**Calculated band gaps of crystals that contain tellurium**

For 9 crystals that contain tellurium, the table lists band gaps. These are calculated values, obtained with r2SCAN0 in VASP. Bear in mind that the structures were relaxed with a different method, HSE06+D3, before these runs. The mean atomic mass follows from the formula alone and needs no calculation of this kind.

| crystal | structure | band gap (eV) | mean atomic mass (u) |
|---|---|---|---|
| Sb2Te2Se | R-3m | 0.89 | 115.54 |
| Bi2Te2Se | R-3m | 1.35 | 150.43 |
| Te2C | rutile | 2.35 | 89.07 |
| Ga2Te5 | C2/m | 1.58 | 111.06 |
| AlGaTe5 | Cm | 1.86 | 104.96 |
| Al3GaTe10 | P1 | 2.00 | 101.90 |
| AlGa3Te10 | P1 | 1.70 | 108.01 |
| BiSbTe2Se | P2/m | 1.08 | 132.98 |
| Bi3SbTe4Se2 | Pm | 1.24 | 141.70 |

The band gap ranges from 0.89 eV for Sb2Te2Se up to 2.35 eV for Te2C. The table suggests that the mean atomic mass tends to be lower in crystals whose band gap is larger, at least as a rule. Bi2Te2Se has a larger band gap than Sb2Te2Se (1.35 eV against 0.89 eV), but its mean atomic mass, 150.43 u, is higher than that of Sb2Te2Se, 115.54 u. Split the table into the 4 crystals that contain selenium and the rest, and the mean band gap is 1.14 eV in the first group and 1.90 eV in the second.